**Calculated volume per atom and formation energy for crystals of space group Imm2 that contain sulfur**

Calculated values of volume per atom and formation energy for 14 crystals of space group Imm2 that contain sulfur follow. Method: AM05, program: SIESTA. The mean atomic mass is derived from the composition alone, not from the calculations.

```json
[
  {"crystal": "SnPb2TeS2", "mean atomic mass (u)": 121, "volume per atom (Å³)": 28.4, "formation energy (eV/atom)": -0.434},
  {"crystal": "ZnHg4Se3S2", "mean atomic mass (u)": 117, "volume per atom (Å³)": 26.6, "formation energy (eV/atom)": -0.357},
  {"crystal": "TaNbCS", "mean atomic mass (u)": 79, "volume per atom (Å³)": 13.1, "formation energy (eV/atom)": -0.749},
  {"crystal": "Al2W2SO7", "mean atomic mass (u)": 47, "volume per atom (Å³)": 11.1, "formation energy (eV/atom)": -2.020},
  {"crystal": "Al2W2S5O3", "mean atomic mass (u)": 52, "volume per atom (Å³)": 15.0, "formation energy (eV/atom)": -1.201},
  {"crystal": "Cd2SnTeS2", "mean atomic mass (u)": 89, "volume per atom (Å³)": 23.7, "formation energy (eV/atom)": -0.388},
  {"crystal": "Hg2SnTeS2", "mean atomic mass (u)": 119, "volume per atom (Å³)": 23.9, "formation energy (eV/atom)": -0.254},
  {"crystal": "Ge2SnTeS2", "mean atomic mass (u)": 76, "volume per atom (Å³)": 23.9, "formation energy (eV/atom)": -0.227},
  {"crystal": "NbSbCS", "mean atomic mass (u)": 65, "volume per atom (Å³)": 17.0, "formation energy (eV/atom)": -0.033},
  {"crystal": "ZnCd4Se3S2", "mean atomic mass (u)": 82, "volume per atom (Å³)": 26.0, "formation energy (eV/atom)": -0.592},
  {"crystal": "Hg3SeS2", "mean atomic mass (u)": 124, "volume per atom (Å³)": 26.3, "formation energy (eV/atom)": -0.369},
  {"crystal": "AlGaTeS2", "mean atomic mass (u)": 58, "volume per atom (Å³)": 25.5, "formation energy (eV/atom)": -0.742},
  {"crystal": "Al2W2S7O", "mean atomic mass (u)": 55, "volume per atom (Å³)": 17.8, "formation energy (eV/atom)": -0.751},
  {"crystal": "Cd3SeS2", "mean atomic mass (u)": 80, "volume per atom (Å³)": 25.8, "formation energy (eV/atom)": -0.615}
]
```

The mean atomic mass and the volume per atom tend to increase together across the table. The trend breaks for TaNbCS and AlGaTeS2. Although the mean atomic mass of TaNbCS is higher, at 79 u against 58 u, its volume per atom of 13.1 Å³ is smaller than the 25.5 Å³ of AlGaTeS2. The volume per atom ranges from 11.1 Å³ for Al2W2SO7 to 28.4 Å³ for SnPb2TeS2. Mean volume per atom: 14.6 Å³ for the 3 entries that contain oxygen, 23.7 Å³ for the rest. TaNbCS: mean atomic mass 79 u, volume per atom 13.1 Å³. Cd3SeS2: mean atomic mass 80 u, volume per atom 25.8 Å³. Close in mean atomic mass, far apart in volume per atom. The calculations leave open whether all of these crystals can be made. A few exist only on paper.